## Computed effective electron mass and mean nearest-neighbour distance of selected crystals that contain chromium

The following table gives calculated effective electron mass and mean nearest-neighbour distance for 6 crystals that contain chromium. The calculations used rVV10 and were carried out with the unnamed plane-wave code.

```
crystal,structure,electron mass (mₑ),mean nearest-neighbour distance (Å)
Cr3WO12,Pm,1.822,1.6894
CrMoO6,P2_1/m,1.717,1.7161
CrMo3O12,Pm,1.613,1.7470
CrClO,Pmmn,1.379,2.1103
Cr2SiGeSe6,R3,1.251,2.4118
Cr2SiGeTe6,R3,0.919,2.5967
```

In this set, the order given by the mean nearest-neighbour distance is the complete reversal of the order given by the effective electron mass.